Table of mean nearest-neighbour distance and lattice parameter b: crystals of space group P1 that contain selenium

The table lists the mean nearest-neighbour distance and lattice parameter b of 6 crystals of space group P1 that contain selenium, calculated with rVV10 in the unnamed code.

| crystal | mean nearest-neighbour distance (Å) | b (Å) |
|---|---|---|
| AlIn3Se4 | 2.60 | 6.3700 |
| SnTeSe | 2.90 | 7.0726 |
| ZrSeS | 2.63 | 6.5139 |
| Ge2SeS | 2.52 | 7.6767 |
| Al3InSe4 | 2.50 | 6.6323 |
| TaMo4Se10 | 2.57 | 6.7295 |

Sorting by mean nearest-neighbour distance gives no clear order in lattice parameter b. The lattice parameter b ranges from 6.3700 Å for AlIn3Se4 to 7.6767 Å for Ge2SeS.